The table lists the density, formation energy and mean nearest-neighbour distance of 9 crystals of space group C2/m. The values were calculated with MACE-MPA-0+D3(BJ) in MACE 0.3.16. The mean atomic mass depends only on the formula. The calculations do not affect it.

| crystal | density (g/cm³) | mean atomic mass (u) | formation energy (eV/atom) | mean nearest-neighbour distance (Å) |
|---|---|---|---|---|
| CdCu2SnO4 | 6.1 | 52.8 | -1.1680 | 1.93 |
| Zn2As2O7 | 4.8 | 35.7 | -1.4725 | 1.77 |
| NaLiCO3 | 2.3 | 15.0 | -1.9166 | 1.59 |
| Y3InN4 | 6.5 | 54.7 | -1.3720 | 2.40 |
| Y2Sc3N5 | 5.0 | 38.3 | -1.9677 | 2.26 |
| Sb4Te3S3 | 5.6 | 96.6 | -0.2037 | 2.78 |
| BiSbTe3 | 7.2 | 142.7 | -0.1962 | 3.05 |
| GaCuBr4 | 5.0 | 75.5 | -0.8095 | 2.57 |
| In2O3 | 6.8 | 55.5 | -1.7388 | 2.11 |

BiSbTe3 has the largest mean nearest-neighbour distance in the table (3.05 Å). The smallest belongs to NaLiCO3 (1.59 Å). Crystals with a larger mean nearest-neighbour distance mostly have a higher mean atomic mass as well. Y3InN4 and In2O3 are an exception. Y3InN4 has the larger mean nearest-neighbour distance (2.40 Å against 2.11 Å). Yet its mean atomic mass is lower, at 54.7 u against 55.5 u.